Computed volume per atom and formation energy of selected crystals of space group P4/mbm

For each of 14 crystals of space group P4/mbm, the table records the volume per atom and formation energy as calculated with PET-OMat-S in UPET.

```
crystal   volume per atom (Å³)  formation energy (eV/atom)
Sc2InNi2                  17.2                       -0.54
Ta3Ga2                    16.7                       -0.26
Ta3B2                     12.7                       -0.67
Hf3Ge2                    19.0                       -0.69
Nb2CrB2                   11.6                       -0.62
Ga3Ge2                    20.1                        0.17
LaB2C2                    11.6                       -0.49
Sc2Au2Sn                  20.7                       -0.77
V2Ga5                     15.5                       -0.23
Nb3Ga2                    17.1                       -0.36
Hf3C2                     13.6                       -0.35
Ta3Be2                    14.2                       -0.18
Hf3Si2                    18.1                       -0.80
Zr2InCo2                  17.1                       -0.37
```

For Hf3C2 13.6 Å³, Hf3Si2 18.1 Å³, Hf3Ge2 19.0 Å³, where one element moves down its group, the volume per atom grows throughout. Within this set, knowing the volume per atom of a crystal says little about its formation energy. Crystals that contain boron, 3 in number, show a mean volume per atom of 12.0 Å³, compared with 17.2 Å³ for the rest.